This page gathers Fermi velocity, formation energy, density and minimum optical phonon frequency for 6 crystals that contain lithium. None of these numbers are measured. They come from PBEsol calculations run in VASP 6.6.1.

| crystal | structure | mean Fermi velocity (×10⁵ m/s) | formation energy (eV/atom) | density (g/cm³) | min. optical phonon at Γ (cm⁻¹) |
|---|---|---|---|---|---|
| LiIn2Pt | Heusler | 10.820 | −0.53 | 10.39 | 113 |
| LiGaAuPt | F-43m | 10.129 | −0.47 | 13.06 | 120 |
| LiPtSi | half-Heusler | 8.354 | −0.54 | 8.38 | 264 |
| Li2Zn | P6/mmm | 8.282 | −0.11 | 2.97 | −65 |
| Li2Pb | antifluorite | 6.657 | −0.03 | 5.19 | 261 |
| LiTa2Mo | Heusler | 4.124 | 0.23 | 12.13 | 106 |

On the whole, a higher formation energy goes with a lower Fermi velocity in this table. Expect some exceptions. An example that breaks the pattern: LiIn2Pt (formation energy −0.53 eV/atom, Fermi velocity 10.820 ×10⁵ m/s) and LiPtSi (formation energy −0.54 eV/atom, Fermi velocity 8.354 ×10⁵ m/s). Although the formation energy of LiIn2Pt is higher, its Fermi velocity is higher. The formation energy ranges from −0.54 eV/atom for LiPtSi up to 0.23 eV/atom for LiTa2Mo. Crystals that contain platinum (3 of them) have a mean formation energy of −0.51 eV/atom, whereas the other crystals average 0.03 eV/atom. Negative values in this phonon table are the usual way of writing imaginary frequencies. If you see one, the structure is not stable as it stands.